**Crystals of space group R3m and their effective electron mass and minimum direct gap**

For 20 crystals of space group R3m, the table gives effective electron mass and minimum direct gap. The values come from r2SCAN calculations run in VASP. The crystal structures were relaxed beforehand with PBE+D3(BJ). Mean atomic masses come straight from the formulas, not from the calculations.

| crystal | electron mass (mₑ) | minimum direct gap (eV) | mean atomic mass (u) |
|---|---|---|---|
| Zr2BrN2Cl | 0.807 | 2.4 | 54.30 |
| WSeS | 0.495 | 1.9 | 98.29 |
| LiInPCl | 0.474 | 1.9 | 47.05 |
| MoS2 | 0.605 | 1.9 | 53.36 |
| MoSeS | 0.584 | 1.8 | 68.99 |
| MoSe2 | 0.568 | 1.6 | 84.63 |
| MoAsF | 0.832 | 1.6 | 63.29 |
| Ga4Se3S | 0.163 | 1.4 | 68.48 |
| LiInPI | 0.406 | 1.3 | 69.91 |
| ScSbSe3 | 0.746 | 1.0 | 80.73 |
| GaInSe2 | 0.111 | 0.7 | 85.62 |
| SiPbCS | 0.268 | 0.7 | 69.84 |
| LaYGeI2 | 0.409 | 0.7 | 110.85 |
| Bi3SbS6 | 0.238 | 0.7 | 94.11 |
| InSbSe3 | 0.181 | 0.6 | 94.70 |
| InSb3S6 | 0.231 | 0.6 | 67.25 |
| AlSbTeSe2 | 0.245 | 0.6 | 86.86 |
| SbAsTe2S | 0.155 | 0.4 | 96.79 |
| Bi2TeSeS | 0.130 | 0.4 | 131.32 |
| SbAsSe3 | 0.175 | 0.4 | 86.72 |

As a rule, the entries with a larger effective electron mass are also those with a larger minimum direct gap. The trend does not hold for ScSbSe3 and LiInPCl. Although the effective electron mass of ScSbSe3 is larger (0.746 mₑ versus 0.474 mₑ), its minimum direct gap is smaller (1.0 eV versus 1.9 eV). Of all entries, MoAsF has the largest effective electron mass (0.832 mₑ) and GaInSe2 the smallest (0.111 mₑ). The mean effective electron mass is 0.647 mₑ among the 4 crystals that contain molybdenum and 0.327 mₑ among the others.